Below, 8 films that contain aluminium are listed together with their ionisation energy, electron affinity and minimum direct gap. All values were computed in VASP with SCAN. Prior to these calculations, all structures were relaxed with r2SCAN.

| crystal | crystal structure | film | ionisation energy (eV) | electron affinity (eV) | minimum direct gap (eV) |
|---|---|---|---|---|---|
| Al2Ge2O7(001) | C2/c | 13.7 Å | 8.230 | 4.2 | 4.01 |
| AlP(110) | zinc blende | 13.5 Å | 5.975 | 4.6 | 1.71 |
| Al2BAsP2(100) | Imm2 | 5.5 Å | 5.589 | 5.2 | 0.59 |
| AlIn2AsP2(010) | Cm | 10.3 Å | 5.462 | 4.1 | 1.66 |
| AlGa2As2P(010) | Cm | 7.9 Å | 5.456 | 4.1 | 1.61 |
| Al2GaSb3(11-20) | P3m1 | 4.3 Å | 5.221 | 3.7 | 1.57 |
| AlIn2As2P(010) | Imm2 | 12.5 Å | 5.152 | 3.8 | 1.34 |
| Al4GaSb5(100) | Imm2 | 6.5 Å | 5.049 | 4.8 | 0.41 |

Minimum direct gap and ionisation energy are positively correlated in this set: crystals whose minimum direct gap is larger mostly have a higher ionisation energy. The trend does not hold for AlGa2As2P(010) and Al2BAsP2(100). Although the minimum direct gap of AlGa2As2P(010), 1.61 eV, is larger than that of Al2BAsP2(100), 0.59 eV, the ionisation energy of AlGa2As2P(010) (5.456 eV) is lower than that of Al2BAsP2(100) (5.589 eV). The largest minimum direct gap in the table belongs to Al2Ge2O7(001) (4.01 eV), the smallest minimum direct gap to Al4GaSb5(100) (0.41 eV).